The maximum atomic spin moment and maximum gap near the Fermi level of 6 point defects in crystals that contain oxygen are listed in the table below. All values were calculated at the HSE06+D3(BJ) level with the unnamed code. The crystal structures had been relaxed beforehand with PBE.

```
crystal        crystal structure                               defect  max. spin moment of an atom (μB)  max. gap near the Fermi level (eV)
La4Ti3O12                    R-3           Zr-doped, cell of 38 atoms                              0.52                               3.180
Al2O3                       C2/m     F interstitial, cell of 31 atoms                              0.46                               5.491
NaSr2LaTi4O12              P-42m  Na-on-Ti antisite, cell of 40 atoms                              0.50                               2.665
SrCeO3                      P3m1            K-doped, cell of 30 atoms                              0.12                               3.267
LaPO4                   I4_1/amd            N-doped, cell of 36 atoms                              0.50                               3.675
NaNbO3                       R3c            N-doped, cell of 30 atoms                              0.60                               1.054
```

The largest maximum atomic spin moment in the table is found for N-doped NaNbO3 (0.60 μB), and the smallest for K-doped SrCeO3 (0.12 μB). On the whole, crystals with a larger maximum gap near the Fermi level are found to have a smaller maximum atomic spin moment. A deviation is observed for Zr-doped La4Ti3O12 compared with the Na-on-Ti antisite in NaSr2LaTi4O12. Its maximum gap near the Fermi level is larger (3.180 eV against 2.665 eV), but its maximum atomic spin moment (0.52 μB) is larger than that of the Na-on-Ti antisite in NaSr2LaTi4O12 (0.50 μB).